Calculations with PBEsol in Quantum ESPRESSO gave the volume per atom and density of the 7 crystals that contain gallium listed here.

| crystal | volume per atom (Å³) | density (g/cm³) |
|---|---|---|
| GaCuSe2 (I-42d) | 21.41 | 5.6 |
| ZnGa4CdO8 (F-43m) | 10.94 | 6.3 |
| Al2GaSbN2 (Cm) | 14.70 | 5.1 |
| LaGa2 (P6/mmm) | 23.04 | 6.7 |
| AlGa3As2P2 (Cmm2) | 21.40 | 4.3 |
| YScGaN3 (Cm) | 13.86 | 4.9 |
| Ga7AsP6 (R3m) | 20.45 | 4.3 |

Comparing density with volume per atom for these crystals gave no clear tendency in either direction. Each density was computed from two quantities, the mean atomic mass in u and the volume per atom in Å³. Their quotient, multiplied by 1.6605, gave the density in g/cm³.